Survey of band gap, volume per atom and density in crystals that contain zinc

Using CP2K 2026.2 with PBE+D3, we computed the band gap, volume per atom and density for a set of 18 crystals that contain zinc, listed in the table that follows. The column with the mean atomic mass needs no calculation, since it follows from the chemical formula.

| crystal | mean atomic mass (u) | band gap (eV) | volume per atom (Å³) | density (g/cm³) |
|---|---|---|---|---|
| Zn2Ga (I4/mmm) | 66.8 | 0.00 | 15.494 | 7.16 |
| ZnCdSn2O6 (R3) | 51.1 | 0.95 | 12.699 | 6.68 |
| ZnCuSn2O6 (R3) | 46.2 | 0.00 | 11.825 | 6.49 |
| Ca2ZnBi2 (Ibam) | 112.7 | 0.00 | 30.053 | 6.23 |
| La6ZnSnC2 (P4/mmm) | 104.2 | 0.00 | 27.910 | 6.20 |
| Zn3HgTe4 (P3m1) | 113.4 | 0.46 | 30.506 | 6.17 |
| La6ZnGeC2 (P4/mmm) | 99.5 | 0.00 | 27.349 | 6.04 |
| ZnCd3Te4 (P-43m) | 114.1 | 0.82 | 33.584 | 5.64 |
| ZnSn3O4 (Amm2) | 60.7 | 0.92 | 18.113 | 5.56 |
| Zn4Te3Se (P-4m2) | 90.4 | 1.03 | 27.232 | 5.51 |
| ZnCd4Se5 (Imm2) | 91.0 | 0.61 | 27.545 | 5.49 |
| Zn2TeSe (P-4m2) | 84.3 | 0.98 | 25.814 | 5.42 |
| Zn6Te2Se3S (C2) | 76.4 | 1.14 | 24.178 | 5.25 |
| Zn2TeS (R3m) | 72.6 | 0.29 | 24.061 | 5.01 |
| Zn4Se3S (Cc) | 66.3 | 1.39 | 22.032 | 5.00 |
| Ba3Zn3P2TeO14 (P321) | 44.4 | 2.38 | 15.031 | 4.91 |
| MgZnTe2 (Cm) | 86.2 | 1.38 | 31.172 | 4.59 |
| MgZnSe2 (Cm) | 61.9 | 1.72 | 24.676 | 4.17 |

Crystals with a higher mean atomic mass mostly have a larger volume per atom as well, though the trend is not strict. Not every crystal fits, though. La6ZnSnC2 has a mean atomic mass of 104.2 u against 86.2 u for MgZnTe2, but its volume per atom, at 27.910 Å³, is smaller than the 31.172 Å³ of MgZnTe2. The largest volume per atom belongs to ZnCd3Te4 and the smallest volume per atom to ZnCuSn2O6, with 33.584 Å³ and 11.825 Å³ respectively. Splitting the table helps here: crystals that contain oxygen (4 of them) average 14.417 Å³ in volume per atom, the remaining ones 26.543 Å³.